This table holds the elastic constant C33 and maximum zone-centre phonon frequency without LO shift of 12 crystals that contain copper. The numbers come from MACE-MPA-0 calculations run in MACE.

<table>
<tr><th>crystal</th><th>structure</th><th>C33 (GPa)</th><th>max. phonon at Γ, no LO shift (cm⁻¹)</th></tr>
<tr><td>CuPbO2</td><td>P4/mmm</td><td>127.7</td><td>453</td></tr>
<tr><td>ZnCu2SnO4</td><td>I-4</td><td>129.7</td><td>512</td></tr>
<tr><td>CaNiCuP2</td><td>I-4m2</td><td>131.4</td><td>314</td></tr>
<tr><td>Zr4Cu3Ir</td><td>P4/mmm</td><td>137.8</td><td>172</td></tr>
<tr><td>Ba2La2CuO6</td><td>I4/mmm</td><td>142.2</td><td>610</td></tr>
<tr><td>CuPdSn2</td><td>P-3m1</td><td>142.9</td><td>198</td></tr>
<tr><td>CoNi3Cu2Sn6</td><td>P-3m1</td><td>156.2</td><td>223</td></tr>
<tr><td>CoCu9Pt2</td><td>P4/mmm</td><td>183.8</td><td>225</td></tr>
<tr><td>AlCoCuRu</td><td>P4mm</td><td>230.1</td><td>292</td></tr>
<tr><td>CoCuSn</td><td>P6_3/mmc</td><td>251.9</td><td>235</td></tr>
<tr><td>Ti4FeCuIr2</td><td>R-3m</td><td>289.8</td><td>261</td></tr>
<tr><td>GaIn2Cu3O6</td><td>P-3m1</td><td>315.8</td><td>649</td></tr>
</table>

The maximum zone-centre phonon frequency without LO shift is highest for GaIn2Cu3O6 (649 cm⁻¹) and lowest for Zr4Cu3Ir (172 cm⁻¹). Maximum zone-centre phonon frequency without LO shift and elastic constant C33 seem unrelated in this set of crystals. Neither follows the other in a clear way. Keep in mind that some of these crystals exist only on paper. Calculations like these cannot tell whether all of them can be made.